Calculations with RPBE, run in GPAW, supply the band gaps of the 8 crystals of space group R-3 in the table. The crystal structures rest on a relaxation with PBE, carried out before the present calculations. We derive the mean atomic mass from the formula rather than from the calculations.

| crystal | band gap (eV) | mean atomic mass (u) |
|---|---|---|
| KAsF6 | 5.15 | 28.5 |
| RbAsF6 | 5.10 | 34.3 |
| CsAsF6 | 5.07 | 40.2 |
| TlAsF6 | 4.58 | 49.2 |
| Li2TaAsO6 | 2.67 | 36.6 |
| Li2TaVO6 | 1.40 | 34.2 |
| La2CoNiS6 | 0.00 | 58.8 |
| CoCu5Sn6 | 0.00 | 90.7 |

On the whole, the mean atomic mass falls as the band gap rises: where the band gap is larger, the mean atomic mass is mostly lower. CsAsF6 and Li2TaVO6 run against this trend: CsAsF6 has the larger band gap (5.07 eV against 1.40 eV), yet its mean atomic mass is higher, 40.2 u against 34.2 u. Of the crystals in the table, 5 contain arsenic. Their mean band gap is 4.51 eV, against 0.47 eV for the remainder. The band gap drops step by step as one element descends its group: KAsF6 5.15 eV, RbAsF6 5.10 eV, CsAsF6 5.07 eV.

RPBE usually gives band gaps that are smaller than the measured values. Calculations of this kind do not show whether all of these crystals can be made, and some of them exist only on paper.